Gap between filled and empty levels and defect formation energy for a set of point defects in crystals that contain silicon

The table lists the gap between filled and empty levels and defect formation energy of 13 point defects in crystals that contain silicon. All values were calculated with PBE in VASP 6.6.1.

```
crystal     crystal structure                                                                      defect  gap between filled and empty levels (eV)  defect formation energy (eV)
Si2Ge                    C2/m                                                Ge vacancy, cell of 35 atoms                                       0.0                           3.3
Si13Ge3                    Pm                                Si vacancy (site 10 of 13), cell of 31 atoms                                       0.0                           3.2
Si11Ge                  P-4m2                                  Si vacancy (site 3 of 6), cell of 47 atoms                                       0.0                           3.4
Si3N4                   I-43d                                           Li interstitial, cell of 29 atoms                                       0.0                           4.3
SiGe4SnN8                  P1                                   N vacancy (site 2 of 8), cell of 27 atoms                                       0.0                           2.1
Si8Ge3Sn                 P3m1                                  Ge vacancy (site 3 of 3), cell of 35 atoms                                       0.0                           3.1
SiGe                     P3m1                                           Cu interstitial, cell of 33 atoms                                       0.0                           1.4
Co3IrSi3Ge                 R3                                         Si-on-Ir antisite, cell of 32 atoms                                       0.0                           3.2
Ru4Si3Ge                   R3                                                Ge vacancy, cell of 31 atoms                                       0.0                           2.2
Si5Ge7                     Cm                                            H interstitial, cell of 25 atoms                                       0.0                           1.4
Si3Ge5                     Cm                          Si-on-Ge antisite (site 4 of 10), cell of 32 atoms                                       0.1                          -0.1
Si3Ge4Sn                 Amm2  Si-on-Sn antisite, −2% biaxial strain in the (001) plane, cell of 32 atoms                                       0.1                          -0.5
Si2N2O                 Cmc2_1                                                Si vacancy, cell of 29 atoms                                       0.3                          12.6
```

We find no clear link between the defect formation energy and the gap between filled and empty levels here. The Si vacancy in Si2N2O has the highest defect formation energy, at 12.6 eV, and the Si-on-Sn antisite in Si3Ge4Sn the lowest, at -0.5 eV. The defects carry no charge. Their energies refer to atoms exchanged with the pure elements.